The rows hold 6 crystals of two elements. Their Fermi velocity and density of states near the Fermi level are calculated values, obtained with PBE in FLEUR MaX-R8.1. All crystal structures had been relaxed with r2SCAN before these calculations. Mean atomic mass comes from the formula alone, not from the calculations.

| crystal | mean atomic mass (u) | mean Fermi velocity (×10⁵ m/s) | DOS within 0.2 eV of the Fermi level (states/eV per atom) |
|---|---|---|---|
| YB2 (P6/mmm) | 36.8 | 6.03 | 0.3 |
| GaSi (wurtzite) | 48.9 | 8.59 | 0.4 |
| GeSn (R-3m) | 95.7 | 5.19 | 0.2 |
| LiAu (CsCl type) | 102.0 | 11.09 | 0.2 |
| WMo (CsCl type) | 139.9 | 6.27 | 0.5 |
| IrRe3 (I4/mmm) | 187.7 | 5.68 | 0.7 |

At the top for Fermi velocity stands LiAu, with 11.09 ×10⁵ m/s. At the bottom stands GeSn, with 5.19 ×10⁵ m/s. No clear link between density of states near the Fermi level and Fermi velocity appears here.